Table of transverse speed of sound, Poisson's ratio and longitudinal speed of sound for crystals of space group Pmc2_1

The table lists the transverse speed of sound, Poisson's ratio and longitudinal speed of sound of 13 crystals of space group Pmc2_1, calculated with PET-OMat-S in UPET 0.3.1.

```
crystal     transverse speed of sound (km/s)  Poisson's ratio  longitudinal speed of sound (km/s)
ScVSi2                                  4.48           0.2326                               7.583
TiCo2MoSi2                              4.08           0.2670                               7.234
FeCoNi                                  2.74           0.2793                               4.959
VPt2Si3                                 2.82           0.2963                               5.240
NbPt2Si3                                2.77           0.2966                               5.150
TaPt2Si3                                2.59           0.3011                               4.863
VPdSi2                                  3.20           0.3141                               6.155
VCo4Si                                  3.38           0.3149                               6.512
ZnCdSe2                                 1.93           0.3257                               3.800
CoPdGe2                                 2.49           0.3258                               4.906
Ni2SiGe                                 2.82           0.3318                               5.626
MgCdSe2                                 1.90           0.3409                               3.865
NiPdSn2                                 1.86           0.3559                               3.938
```

Of all the crystals listed, ScVSi2 has the highest longitudinal speed of sound (7.583 km/s) and ZnCdSe2 the lowest (3.800 km/s). On the whole, the transverse speed of sound is higher where the longitudinal speed of sound is higher. NiPdSn2 goes against this tendency. Its longitudinal speed of sound is higher than that of ZnCdSe2 (3.938 km/s against 3.800 km/s), yet its transverse speed of sound, 1.86 km/s, is lower than the 1.93 km/s of ZnCdSe2.